Here we have calculated the maximum zone-centre phonon frequency without LO shift, volume per atom and elastic constant C44 for 11 crystals of three elements, using Stillinger-Weber as the method and LAMMPS 22 Jul 2025 as the program, and collected the results in a table.

```
crystal           max. phonon at Γ, no LO shift (cm⁻¹)  volume per atom (Å³)  C44 (GPa)
Zn8TeSe7 (R3m)                                  332.40                23.593      24.33
Zn2TeS (R3m)                                    418.94                24.275      28.07
Zn6Te5Se (P3m1)                                 304.16                27.383      21.96
HgCdSe2 (P3m1)                                  249.03                27.914      22.25
Zn6HgTe7 (R3m)                                  276.89                29.087      16.82
Hg3TeSe2 (P3m1)                                 210.93                29.916      15.30
Cd2TeSe (P-4m2)                                 241.67                30.734      28.75
HgZnTe2 (P6_3mc)                                265.80                30.883      13.70
ZnCd3Te4 (P3m1)                                 260.97                32.435      17.02
Cd4HgTe5 (R3m)                                  202.84                33.924      16.98
Cd4HgTe5 (P3m1)                                 203.56                33.926      16.92
```

The volume per atom and the maximum zone-centre phonon frequency without LO shift generally move in opposite directions here: where the volume per atom is larger, the maximum zone-centre phonon frequency without LO shift is usually lower. Not every pair follows the trend, however. ZnCd3Te4 has a larger volume per atom than Hg3TeSe2, with 32.435 Å³ compared with 29.916 Å³, but its maximum zone-centre phonon frequency without LO shift of 260.97 cm⁻¹ is higher than the 210.93 cm⁻¹ of Hg3TeSe2.

The mean maximum zone-centre phonon frequency without LO shift is 309.86 cm⁻¹ for the 6 crystals that contain zinc and 221.61 cm⁻¹ for the crystals that remain. Reading down the column, we find that the maximum zone-centre phonon frequency without LO shift is highest for Zn2TeS, at 418.94 cm⁻¹, and lowest for Cd4HgTe5 (R3m), at 202.84 cm⁻¹.